Volume per atom and density computed for a set of crystals of two elements

The volume per atom and density given here for 9 crystals of two elements are results of rev-vdW-DF2 calculations run in VASP 6.6.1. The mean atomic mass follows from the chemical formula alone.

| crystal | structure | volume per atom (Å³) | density (g/cm³) | mean atomic mass (u) |
|---|---|---|---|---|
| InTe | I4/mcm | 32.11 | 6.27 | 121.2 |
| InTe | rock salt | 30.50 | 6.60 | 121.2 |
| InSe | P-6m2 | 29.84 | 5.39 | 96.9 |
| GdS | rock salt | 21.39 | 7.35 | 94.7 |
| PtS2 | CdI2 type | 18.14 | 7.91 | 86.4 |
| V2O5 | Pmmn | 12.57 | 3.43 | 26.0 |
| ZnO | wurtzite | 12.12 | 5.58 | 40.7 |
| RhO2 | fluorite | 9.70 | 7.70 | 45.0 |
| BN | R3m | 8.78 | 2.35 | 12.4 |

InTe (I4/mcm) has the largest volume per atom in the set, 32.11 Å³, while BN has the smallest volume per atom, 8.78 Å³. Most crystals with a higher mean atomic mass also show a larger volume per atom. The tendency does not hold for RhO2 and V2O5. Although RhO2 has a higher mean atomic mass, 45.0 u against 26.0 u, its volume per atom of 9.70 Å³ is smaller than the 12.57 Å³ of V2O5. Averaged over the 3 crystals that contain indium, the volume per atom is 30.82 Å³. The remaining crystals average 13.78 Å³.